Calculations with r2SCAN in VASP gave the volume per atom, Young's modulus and longitudinal speed of sound listed here for 9 crystals of two elements.

```
crystal,structure,volume per atom (Å³),Young's modulus (GPa),longitudinal speed of sound (km/s)
CoSi,C2/m,10.57,296.7,7.56
Ni4W,I4/m,11.38,274.4,5.70
SiGe,P3m1,21.40,150.3,6.54
Si7Sn,P-43m,21.69,146.8,7.45
Si7Sn,P-4m2,21.70,147.1,7.46
LaN,wurtzite,21.84,59.7,4.57
Si3Sn,Fmm2,24.68,102.1,6.08
SnSb,rock salt,28.84,77.7,3.77
SiTe2,I-42d,34.59,28.4,2.69
```

Across the table, the Young's modulus tends to be lower in crystals whose volume per atom is larger. The tendency does not hold for Si7Sn (P-4m2) and Si7Sn (P-43m). Although the volume per atom of Si7Sn (P-4m2), 21.70 Å³, is larger than that of Si7Sn (P-43m), 21.69 Å³, its Young's modulus of 147.1 GPa is higher than the 146.8 GPa of Si7Sn (P-43m). SiTe2 has the largest volume per atom, 34.59 Å³, while CoSi has the smallest, 10.57 Å³.